# Calculated density of states near the Fermi level, surface energy, mean nearest-neighbour distance and work function for films with (110) faces

For each of 7 films with (110) faces, the table gives the density of states near the Fermi level, surface energy, mean nearest-neighbour distance and work function as calculated with PBE in VASP.

| crystal | crystal structure | film | DOS within 0.2 eV of the Fermi level (states/eV per atom) | surface energy (J/m²) | mean nearest-neighbour distance (Å) | work function (eV) |
|---|---|---|---|---|---|---|
| NaIn(110) | CsCl type | 13.4 Å | 0.53 | 0.298 | 3.2666 | 2.95 |
| Ni2HgSi(110) | P4/mmm | 8.1 Å | 0.43 | 0.886 | 2.4352 | 4.60 |
| YAu(110) | CsCl type | 5.1 Å | 0.96 | 0.944 | 2.9279 | 3.30 |
| TiTaC2(110) | P4/mmm | 8.8 Å | 0.23 | 1.500 | 2.1342 | 3.84 |
| TiAlCoNi(110) | P4mm | 4.2 Å | 0.73 | 1.592 | 2.4194 | 4.44 |
| TaNi2(110) | I4/mmm | 6.7 Å | 0.68 | 2.097 | 2.5210 | 4.63 |
| V(110) | bcc | 10.6 Å | 1.69 | 2.373 | 2.5175 | 4.76 |

Where the surface energy is higher, the work function is mostly larger too. TiTaC2(110) does not follow this: its surface energy is higher than that of Ni2HgSi(110) (1.500 J/m² against 0.886 J/m²), yet its work function is smaller (3.84 eV against 4.60 eV). At the top of the surface energy range is V(110) with 2.373 J/m², and at the bottom is NaIn(110) with 0.298 J/m².